This screening covers 7 phosphorus-doped crystals. For each crystal, the maximum atomic spin moment and distance to the site's neighbours were computed at the PBE level using VASP.

| crystal | crystal structure | defect | max. spin moment of an atom (μB) | mean distance to neighbours (Å) |
|---|---|---|---|---|
| FeCo3S8 | R-3 | P-doped, cell of 24 atoms | 0.829 | 2.2433 |
| TiSiO4 | C2 | P-doped, cell of 36 atoms | 0.373 | 2.2453 |
| Zn5CdO6 | P3m1 | P-doped, cell of 36 atoms | 0.252 | 2.2939 |
| TaNO | P2_1/c | P-doped, cell of 24 atoms | 0.252 | 2.4475 |
| SnS2 | Fd-3m | P-doped, cell of 24 atoms | 0.285 | 2.6082 |
| HfSnS4 | Imma | P-doped, cell of 24 atoms | 0.308 | 2.6495 |
| In2S3 | R-3c | P-doped, cell of 30 atoms | 0.234 | 2.6674 |

Of all crystals listed, P-doped In2S3 has the largest distance to the site's neighbours (2.6674 Å). P-doped FeCo3S8 has the smallest distance to the site's neighbours (2.2433 Å). The maximum atomic spin moment generally decreases with increasing distance to the site's neighbours. This holds for most, though not necessarily all, of the crystals. An example against the trend is P-doped HfSnS4. Its distance to the site's neighbours of 2.6495 Å exceeds the 2.2939 Å of P-doped Zn5CdO6. Its maximum atomic spin moment of 0.308 μB is nonetheless larger than that of P-doped Zn5CdO6, which is 0.252 μB. The 4 crystals that contain sulfur have a mean distance to the site's neighbours of 2.5421 Å. For the others, the mean is 2.3289 Å.